The table lists the effective electron mass and band gap of 17 crystals that contain aluminium, calculated with WC in GPAW 26.7.0. The structures used here are those obtained from an earlier relaxation with PBEsol.

| crystal | structure | electron mass (mₑ) | band gap (eV) |
|---|---|---|---|
| ScAl3O6 | R3 | 2.41 | 5.120 |
| ScAlO3 | C2/m | 1.33 | 4.165 |
| Y2ScAlO6 | R-3 | 0.85 | 4.383 |
| ScAlO3 | P6_3/mmc | 0.74 | 2.784 |
| LuAl3O6 | R3 | 0.39 | 4.985 |
| Al2O3 | R-3c | 0.38 | 6.054 |
| ScAlGa2O6 | R3 | 0.36 | 3.623 |
| ScAlGaInO6 | R3 | 0.34 | 3.017 |
| ScAlIn2O6 | R3 | 0.32 | 2.514 |
| LuAlGa2O6 | R3 | 0.31 | 3.124 |
| AlInO3 | C2/m | 0.29 | 2.482 |
| AlGaO3 | R3m | 0.29 | 2.928 |
| Al2GaInN4 | P-42m | 0.21 | 1.918 |
| ScAlGaIn3N6 | Cm | 0.16 | 0.928 |
| Al2GaP2N | I-4m2 | 0.12 | 0.389 |
| Al2GaAs3 | P3m1 | 0.08 | 1.058 |
| Al2GaSb3 | P3m1 | 0.05 | 0.485 |

In terms of effective electron mass, ScAl3O6 (2.41 mₑ) and Al2GaSb3 (0.05 mₑ) mark the two ends of the range. As a rule, though not without exception, the crystals with a larger band gap also show a larger effective electron mass. The tendency does not hold for Al2O3 compared with ScAlO3 (C2/m). Although the band gap of Al2O3 is larger, 6.054 eV as opposed to 4.165 eV, its effective electron mass of 0.38 mₑ is smaller than the 1.33 mₑ of ScAlO3 (C2/m). The 9 crystals that contain gallium have a mean effective electron mass of 0.21 mₑ, compared with 0.84 mₑ for the rest.